**Calculated distance to the site's neighbours, maximum gap near the Fermi level and change in volume per atom of point defects in crystals that contain gallium**

The following table gives distance to the site's neighbours, maximum gap near the Fermi level and change in volume per atom for each of 13 point defects in crystals that contain gallium, as calculated at the PBE level in VASP 6.6.1.

```
crystal     crystal structure                      defect  mean distance to neighbours (Å)  max. gap near the Fermi level (eV)  change in volume (%)
YAl4GaN6                   Cm  Ge-doped, cell of 24 atoms                            2.085                                 1.9                 2.228
Ga3AlN4                  P3m1   O-doped, cell of 32 atoms                            2.034                                 1.8                 1.336
Al2GaInO6                  R3                     8.33% N                            1.996                                 1.5                 1.083
GaAlP2                     Cm                      25% Zn                            2.375                                 1.4                -0.333
Al2GaInN4                 R3m  Zn-doped, cell of 32 atoms                            2.019                                 1.2                -2.119
GaP               zinc blende                      25% Se                            2.586                                 1.1                 5.775
Al2GaInP4               P-4m2                    12.5% Bi                            2.663                                 1.0                 5.786
AlGa3P4                  Amm2   N-doped, cell of 32 atoms                            2.077                                 0.9                -3.245
AlGa3In2P6                 Cm                    16.7% Cd                            2.532                                 0.8                -0.268
Ga2AsP                    R3m  Sn-doped, cell of 28 atoms                            2.607                                 0.5                 2.985
Ga4As3P                    Cm                    6.25% Si                            2.416                                 0.4                 0.621
Ga5In3N8                 P3m1                    11.1% Zn                            2.029                                 0.3                -1.384
Al2Ga3InN6               P3m1  Se-doped, cell of 36 atoms                            2.481                                 0.3                 4.135
```

There is a general tendency for the distance to the site's neighbours to be larger in crystals whose change in volume per atom is larger. Not every pair follows the rule. For Ge-doped YAl4GaN6 the change in volume per atom is 2.228 % and for AlGa3In2P6 with 16.7% Cd it is -0.268 %, yet the distance to the site's neighbours of Ge-doped YAl4GaN6 (2.085 Å) is smaller than that of AlGa3In2P6 with 16.7% Cd (2.532 Å). Among these crystals, Al2GaInP4 with 12.5% Bi has the largest distance to the site's neighbours (2.663 Å), while Al2GaInO6 with 8.33% N has the smallest (1.996 Å). Among the entries, 7 contain phosphorus. Their mean distance to the site's neighbours is 2.465 Å, compared with 2.107 Å for the rest.